We calculate the band gaps of 18 crystals that contain oxygen with r2SCANh in the unnamed code, and the following table reports the results. Before these calculations, we relax the crystal structures with PBEsol. The formula of each crystal fixes its mean atomic mass, so this column is not a computed result.

```
crystal             band gap (eV)  mean atomic mass (u)
KLaRu2O6 (Amm2)             0.000                  47.6
Zn3SnO4 (Cm)                1.593                  47.4
Sr4TaRhO8 (C2/m)            1.708                  54.5
Cs2CuAuO2 (C2/m)            2.029                  93.1
Ta3VO10 (Pm)                2.629                  53.8
SnO2 (Pbcn)                 2.834                  50.2
SrZrSO2 (P4/mmm)            3.183                  48.6
MgZnO2 (P4/mmm)             3.269                  30.4
ZrTiPb2O6 (Pmm2)            3.438                  64.9
Na2Al3AgO6 (C2/c)           3.625                  27.6
DyTaO4 (P2/c)               3.970                  67.9
LuVO4 (I4_1/amd)            4.185                  48.3
Sr2TiSnO6 (I4/m)            4.440                  43.8
La3YO6 (P3m1)               5.199                  60.2
La2YScO6 (P2_1/c)           5.809                  50.8
La2ScInO6 (P2_1/c)          5.850                  53.4
La2ScAlO6 (P2_1/c)          5.926                  44.6
La2ScGaO6 (P2_1/c)          6.002                  48.8
```

La2ScGaO6 shows the largest band gap in the table (6.002 eV), while KLaRu2O6 shows the smallest (0.000 eV). The mean atomic mass does not follow the band gap in any evident way here.

We find no steady trend in the band gap when a single element moves down its group: La2ScAlO6 5.926 eV, La2ScGaO6 6.002 eV, La2ScInO6 5.850 eV. The 4 crystals that contain scandium have a mean band gap of 5.897 eV, the others one of 3.007 eV.